# Calculated maximum shift of a host atom and outward shift of the neighbours for point defects in crystals that contain oxygen

We calculated the maximum shift of a host atom and outward shift of the neighbours of 12 point defects in crystals that contain oxygen with rigid-ion Morse. The runs were done in LAMMPS 22 Jul 2025. The table below collects the results.

```json
[
  {"crystal": "SiGeSn2O8", "crystal structure": "Pm", "defect": "Sn-on-Ge antisite, cell of 48 atoms", "max. shift of a host atom (Å)": 0.237, "mean outward shift of neighbours (Å)": 0.12},
  {"crystal": "Sr2ZrTiO6", "crystal structure": "I4/m", "defect": "Zr-on-Ti antisite, cell of 40 atoms", "max. shift of a host atom (Å)": 0.203, "mean outward shift of neighbours (Å)": 0.10},
  {"crystal": "SiGe2SnO8", "crystal structure": "Cmmm", "defect": "Sn-on-Ge antisite, cell of 24 atoms", "max. shift of a host atom (Å)": 0.119, "mean outward shift of neighbours (Å)": 0.10},
  {"crystal": "Si3GeO8", "crystal structure": "P2/m", "defect": "Si-on-Ge antisite, cell of 48 atoms", "max. shift of a host atom (Å)": 0.048, "mean outward shift of neighbours (Å)": -0.04},
  {"crystal": "SiGeO4", "crystal structure": "Pmmm", "defect": "Ge-on-Si antisite (site 1 of 2), cell of 36 atoms", "max. shift of a host atom (Å)": 0.043, "mean outward shift of neighbours (Å)": 0.04},
  {"crystal": "MgZn4O5", "crystal structure": "Cm", "defect": "Mg-on-Zn antisite (site 1 of 4), cell of 30 atoms", "max. shift of a host atom (Å)": 0.025, "mean outward shift of neighbours (Å)": 0.02},
  {"crystal": "Mg2Zn3O5", "crystal structure": "Cm", "defect": "Mg-on-Zn antisite (site 1 of 3), cell of 30 atoms", "max. shift of a host atom (Å)": 0.025, "mean outward shift of neighbours (Å)": 0.02},
  {"crystal": "MgZn3O4", "crystal structure": "P-43m", "defect": "Mg-on-Zn antisite, cell of 32 atoms", "max. shift of a host atom (Å)": 0.024, "mean outward shift of neighbours (Å)": 0.02},
  {"crystal": "Mg4ZnO5", "crystal structure": "C2/m", "defect": "Zn-on-Mg antisite (site 2 of 2), cell of 30 atoms", "max. shift of a host atom (Å)": 0.018, "mean outward shift of neighbours (Å)": -0.01},
  {"crystal": "Mg3Zn2O5", "crystal structure": "C2/m", "defect": "Mg-on-Zn antisite, cell of 30 atoms", "max. shift of a host atom (Å)": 0.017, "mean outward shift of neighbours (Å)": 0.01},
  {"crystal": "Mg2ZnO3", "crystal structure": "Pmmm", "defect": "Mg-on-Zn antisite, cell of 48 atoms", "max. shift of a host atom (Å)": 0.016, "mean outward shift of neighbours (Å)": 0.02},
  {"crystal": "MgZnO2", "crystal structure": "R-3m", "defect": "Zn-on-Mg antisite, −1.6% biaxial strain in the (0001) plane, cell of 28 atoms", "max. shift of a host atom (Å)": 0.016, "mean outward shift of neighbours (Å)": -0.02}
]
```

A larger maximum shift of a host atom usually goes with a larger outward shift of the neighbours in this set. An exception appears for the Si-on-Ge antisite in Si3GeO8 and the Mg-on-Zn antisite in Mg2ZnO3. Their maximum shifts of a host atom are 0.048 Å and 0.016 Å, so the maximum shift of a host atom of the Si-on-Ge antisite in Si3GeO8 is larger. Their outward shifts of the neighbours are −0.04 Å and 0.02 Å, so the outward shift of the neighbours of the Si-on-Ge antisite in Si3GeO8 is smaller. Averaged over the 7 crystals that contain zinc, the outward shift of the neighbours is 0.01 Å. The other crystals give a mean of 0.06 Å. The outward shift of the neighbours spans from −0.04 Å for the Si-on-Ge antisite in Si3GeO8 to 0.12 Å for the Sn-on-Ge antisite in SiGeSn2O8.